For 16 films with (110) faces that contain platinum, the table shows work function and density of states near the Fermi level. These are results of PBE calculations run in GPAW.

| crystal | crystal structure | film | work function (eV) | DOS within 0.2 eV of the Fermi level (states/eV per atom) |
|---|---|---|---|---|
| Pt(110) | fcc | 9.8 Å | 5.21 | 1.9 |
| Ni5Pt(110) | Pmmm | 6.3 Å | 5.12 | 1.8 |
| NiPt(110) | P4/mmm | 15.4 Å | 5.26 | 1.5 |
| FeNiPt2(110) | P4/mmm | 7.7 Å | 5.05 | 1.3 |
| VPt2(110) | Immm | 8.9 Å | 5.11 | 1.2 |
| CuPt(110) | P4/mmm | 3.9 Å | 5.29 | 1.1 |
| FeCoPt2(110) | Pmmm | 4.4 Å | 5.22 | 1.1 |
| Fe2PdPt(110) | P4/mmm | 3.8 Å | 4.80 | 1.0 |
| Al2CoPtRu2(110) | P4mm | 6.2 Å | 4.84 | 1.0 |
| VNiPt(110) | Imm2 | 4.3 Å | 4.82 | 0.9 |
| Ti3Ni2PtGe6(110) | – | 10 Å, Pt at the surface | 4.51 | 0.6 |
| Al2PtIr(110) | P4/mmm | 6.1 Å | 4.88 | 0.6 |
| Mn3Pt5Re2Sb5(110) | – | 11 Å, Re at the surface | 4.71 | 0.5 |
| Cu2Pt(110) | Immm | 10.9 Å | 5.05 | 0.4 |
| Sc2Mn3Pt5Sb5(110) | – | 11 Å, Sc at the surface | 3.99 | 0.3 |
| LuPtBi(110) | half-Heusler | 11.8 Å | 3.78 | 0.2 |

The work function ranges from 3.78 eV for LuPtBi(110) to 5.29 eV for CuPt(110). On the whole, the density of states near the Fermi level is higher where the work function is larger. Cu2Pt(110) and Fe2PdPt(110) are an exception. The work function of Cu2Pt(110), 5.05 eV, exceeds that of Fe2PdPt(110), 4.80 eV, yet the density of states near the Fermi level of Cu2Pt(110) is lower: 0.4 states/eV per atom against 1.0 states/eV per atom. VPt2(110) and Cu2Pt(110) have nearly the same work function (5.11 eV and 5.05 eV) but clearly different density of states near the Fermi level: 1.2 states/eV per atom against 0.4 states/eV per atom.